### Crystals that contain tungsten: elastic constant C12, Debye temperature, minimum optical phonon frequency and Poisson's ratio

This entry collects calculated values of the elastic constant C12, Debye temperature, minimum optical phonon frequency and Poisson's ratio for 11 crystals that contain tungsten. All calculations were carried out in the unnamed plane-wave code at the HSE06 level.

| crystal | structure | C12 (GPa) | elastic Debye temperature (K) | min. optical phonon at Γ (cm⁻¹) | Poisson's ratio |
|---|---|---|---|---|---|
| Au4W | I4/m | 170.8 | 180 | 79 | 0.4108 |
| Nb5WMo4 | P4/mmm | 160.0 | 352 | 43 | 0.3602 |
| NbWMo2 | F-43m | 161.0 | 412 | 193 | 0.3104 |
| WMoN2 | P3m1 | 190.7 | 412 | 103 | 0.3735 |
| CdWN2 | P6_3/mmc | 188.2 | 430 | 45 | 0.3207 |
| Al2W3Mo3 | R32 | 157.4 | 463 | 134 | 0.2631 |
| ZnWN2 | P6_3/mmc | 213.5 | 528 | 56 | 0.3017 |
| AlWN2 | P3m1 | 175.0 | 530 | 177 | 0.3152 |
| TiAl10W | P312 | 79.2 | 546 | 130 | 0.2311 |
| TaAl10W | P312 | 63.8 | 554 | 117 | 0.1901 |
| NbAl10W | P312 | 63.8 | 590 | 130 | 0.1920 |

At the upper end of the Poisson's ratio values stands Au4W, with 0.4108. At the lower end stands TaAl10W, with 0.1901. Taken as a whole, the data suggest that a higher Debye temperature is usually accompanied by a lower Poisson's ratio. An exception is AlWN2 compared with Al2W3Mo3: its Debye temperature is higher, 530 K against 463 K, yet its Poisson's ratio, 0.3152, is higher than the 0.2631 of Al2W3Mo3. Of the crystals listed, 5 contain aluminium. Their Poisson's ratio averages 0.2383, while the remaining crystals average 0.3462.